## Calculated change in volume per atom and distance to the site's neighbours for point defects in crystals that contain tellurium

Below, the change in volume per atom and distance to the site's neighbours of 10 point defects in crystals that contain tellurium are shown. These values were obtained from MACE-MPA-0 calculations in MACE 0.3.16.

```
crystal,crystal structure,defect,change in volume (%),mean distance to neighbours (Å)
CdHg3Te4,P-43m,12.5% As,-3.50,2.64
CrIn2TeO8,Cmmm,"F-doped, cell of 24 atoms",1.04,2.05
Ni3TeO6,R3,"Ta-doped, cell of 40 atoms",-0.35,2.01
Cd2TeSe,P3m1,"Sb-doped, cell of 36 atoms",0.01,2.79
LaTeCl,Pnma,12.5% Br,-1.49,3.58
Cd3TeSeS,P3m1,"Br-doped, cell of 36 atoms",2.02,3.02
Ca3TeC,Pm-3m,"I-doped, cell of 35 atoms",1.33,3.64
NiTe2,Pa-3,"Cr-doped, cell of 24 atoms",2.07,2.70
Be3Cd2TeS4,R3m,"As-doped, cell of 30 atoms",2.34,2.24
GeTe,R3m,"Na-doped, cell of 32 atoms",0.52,3.15
```

No clear tendency links the distance to the site's neighbours to the change in volume per atom in these data. LaTeCl with 12.5% Br and I-doped Ca3TeC have nearly the same distance to the site's neighbours: 3.58 Å and 3.64 Å. Their change in volume per atom differs clearly, -1.49 % against 1.33 %. At the top of the range in distance to the site's neighbours stands I-doped Ca3TeC, with 3.64 Å. At the bottom stands Ta-doped Ni3TeO6, with 2.01 Å.